Below are 13 crystals that contain molybdenum with their volume per atom and longitudinal speed of sound. All values were calculated in SevenNet 0.13.0 at the SevenNet-l3i5 level. Bear in mind that some of these crystals exist only on paper. Calculations like these do not show whether they can be made.

```
crystal       structure  volume per atom (Å³)  longitudinal speed of sound (km/s)
VMoN2              P3m1                 9.566                                 7.9
Cr2FeCoMo2B4       P2/m                 9.673                                 7.5
W2MoC3               Cm                10.562                                 6.9
Hf3CrMo2N6         P3m1                10.828                                 5.8
Zr2MoN3           P-3m1                11.610                                 7.0
HfMoC              P3m1                14.320                                 5.4
Ti3MoSi4             Pm                14.736                                 7.5
MoP2               C2/m                14.860                                 6.5
Al2Mo              Cmmm                15.248                                 6.0
W2MoO9             Cmmm                15.631                                 7.3
TiMo3              P2/m                15.796                                 5.5
TaWMo2As2P2        Pmm2                15.844                                 5.1
Cs2MoCl6          Fm-3m                32.894                                 2.2
```

There is a general tendency here for a higher longitudinal speed of sound to go with a smaller volume per atom. W2MoO9 goes against this: its longitudinal speed of sound is higher than that of Hf3CrMo2N6 (7.3 km/s against 5.8 km/s), yet its volume per atom of 15.631 Å³ is larger than the 10.828 Å³ of Hf3CrMo2N6.